# Values of electron affinity, ionisation energy and band gap in films that contain sulfur

The following table gives calculated electron affinity, ionisation energy and band gap for 12 films that contain sulfur. The calculations used SCAN as implemented in VASP 6.6.1. The calculations start from structures that had already been relaxed with r2SCAN.

| crystal | crystal structure | film | electron affinity (eV) | ionisation energy (eV) | band gap (eV) |
|---|---|---|---|---|---|
| YbS(001) | rock salt | 11.3 Å | 2.866 | 5.24 | 2.4 |
| InAgS2(010) | Pna2_1 | 4.1 Å | 3.877 | 6.19 | 2.3 |
| ZnS(10-10) | wurtzite | 13.1 Å | 3.491 | 6.24 | 2.7 |
| RbKS3(100) | Cmc2_1 | 14.7 Å | 3.125 | 4.82 | 1.7 |
| AgGaS2(110) | I-42d | 6.1 Å | 3.867 | 6.19 | 2.3 |
| CdHgS2(11-20) | R3m | 6.2 Å | 4.422 | 5.95 | 1.5 |
| Zn2TeS(11-20) | R3m | 4.0 Å | 2.921 | 5.96 | 3.0 |
| KYS2(11-20) | R-3m | 6.1 Å | 2.288 | 4.47 | 2.2 |
| Li2SO4(100) | P2_1/c | 8.1 Å | 0.876 | 7.52 | 6.6 |
| TlS(101) | I4/mcm | 5.1 Å | 3.552 | 5.17 | 1.6 |
| Zr2HfS6(10-10) | P-3m1 | 8.1 Å | 5.209 | 6.77 | 1.6 |
| ZrHfS4(100) | I-4m2 | 10.1 Å | 5.099 | 6.35 | 1.3 |

Among the crystals listed, Li2SO4(100) has the largest band gap, at 6.6 eV, and ZrHfS4(100) the smallest band gap, at 1.3 eV. As the band gap increases, the electron affinity tends to decrease. Take ZnS(10-10) and KYS2(11-20). The band gap of ZnS(10-10) is larger, 2.7 eV against 2.2 eV, but its electron affinity, 3.491 eV, is larger than that of KYS2(11-20), 2.288 eV.